The density and volume per atom of 12 crystals of two elements are listed below. They were computed with VASP 6.6.1, using PBE. Unlike the other columns, the mean atomic mass comes from the formula alone.

| crystal | structure | density (g/cm³) | volume per atom (Å³) | mean atomic mass (u) |
|---|---|---|---|---|
| YZr2 | P4_2/nmc | 5.21 | 28.81 | 90.45 |
| Ta2Al3 | P-3m1 | 7.47 | 19.68 | 88.57 |
| ErBe | CsCl type | 7.62 | 19.21 | 88.14 |
| Cu3Sn2 | R-3m | 5.87 | 24.21 | 85.61 |
| SnCl | R-3m | 5.05 | 25.35 | 77.08 |
| TlB2 | cubic Laves | 8.76 | 14.28 | 75.33 |
| Ge3Se2 | R-3m | 5.80 | 21.54 | 75.17 |
| Cd3O2 | P6/mmm | 5.83 | 21.02 | 73.85 |
| AlCo3 | Im-3m | 6.38 | 13.26 | 50.95 |
| SrMg2 | P6_3/mmc | 2.29 | 32.88 | 45.41 |
| Si5Ge | P3m1 | 2.82 | 20.93 | 35.51 |
| CaS2 | Cmmm | 2.54 | 22.75 | 34.73 |

At the top of the range in density stands TlB2, with 8.76 g/cm³. At the bottom stands SrMg2, with 2.29 g/cm³. Most crystals with a higher density have a smaller volume per atom. The rule is not strict. Cu3Sn2 and Si5Ge go against this tendency. The density of Cu3Sn2 is higher, 5.87 g/cm³ against 2.82 g/cm³. Yet its volume per atom is larger, 24.21 Å³ against 20.93 Å³. Why is Cu3Sn2 denser than Si5Ge when its atoms take up more room? The answer lies in mass. The mean atomic mass of Cu3Sn2 is 85.61 u, that of Si5Ge only 35.51 u.